### Results for sheets that contain tellurium: layer spacing, minimum direct gap and mean nearest-neighbour distance

For 12 sheets that contain tellurium, the layer spacing, minimum direct gap and mean nearest-neighbour distance were calculated with rev-vdW-DF2, using Quantum ESPRESSO 7.5, and are collected in the table.

| crystal | form | layer spacing (Å) | minimum direct gap (eV) | mean nearest-neighbour distance (Å) |
|---|---|---|---|---|
| GaTe | 2 layers | 8.4652 | 1.167 | 2.57 |
| InSiTe3 | 3 layers | 7.1191 | 0.438 | 2.59 |
| MoTeSe | parallel, Te over a hollow | 6.7840 | 0.771 | 2.61 |
| Ge2TeSe | 3 layers | 5.8275 | 0.463 | 2.63 |
| MoTe2 | parallel, Te over Mo | 7.1053 | 1.042 | 2.73 |
| WTe2 | turned 180°, Te over W | 7.0989 | 1.060 | 2.74 |
| GeSb2Te4 | 2 layers | 13.9939 | 0.434 | 2.98 |
| Ge2Bi3SbTe8 | 2 layers | 13.8301 | 0.574 | 3.01 |
| GeBi2Te4 | turned 180°, Te over a deeper Te | 14.0724 | 0.708 | 3.04 |
| SnSb2Te4 | 2 layers | 13.8572 | 0.362 | 3.08 |
| Bi3SbTe6 | 2 layers | 10.3080 | 0.543 | 3.08 |
| PbBi2Te4 | parallel, Te over Te | 15.2768 | 0.973 | 3.14 |

Where the layer spacing is larger, the mean nearest-neighbour distance is usually larger too. Not all crystals follow this pattern. For GaTe, the layer spacing is 8.4652 Å and thus larger than the 5.8275 Å of Ge2TeSe, while the mean nearest-neighbour distance of GaTe (2.57 Å) is smaller than that of Ge2TeSe (2.63 Å). Another exception is found for GeSb2Te4 and Bi3SbTe6. Although GeSb2Te4 has the larger layer spacing (13.9939 Å against 10.3080 Å), its mean nearest-neighbour distance of 2.98 Å is smaller than that of Bi3SbTe6 (3.08 Å).